Here are 6 crystals of four elements, each with its elastic constant C33, Poisson's ratio, Debye temperature and volume per atom as calculated with MACE-MPA-0 in MACE 0.3.16.

| crystal | C33 (GPa) | Poisson's ratio | elastic Debye temperature (K) | volume per atom (Å³) |
|---|---|---|---|---|
| GdTlTeSe (R3m) | 50.00 | 0.249 | 163 | 33.17 |
| Al9CuAgIr (P4mm) | 151.38 | 0.421 | 242 | 15.23 |
| Ti3Co3Si2Ge (P-62m) | 234.21 | 0.316 | 492 | 13.28 |
| Sr2GaSbO6 (P4/mmm) | 203.17 | 0.242 | 535 | 12.89 |
| Ca2TaAlO6 (P4/mmm) | 285.98 | 0.272 | 618 | 11.91 |
| Zr2Ti2CN3 (R-3m) | 449.80 | 0.254 | 733 | 11.06 |

The range of volume per atom runs from 11.06 Å³ for Zr2Ti2CN3 up to 33.17 Å³ for GdTlTeSe. Sorted by volume per atom, the crystals come out in exactly the reverse of their order by Debye temperature.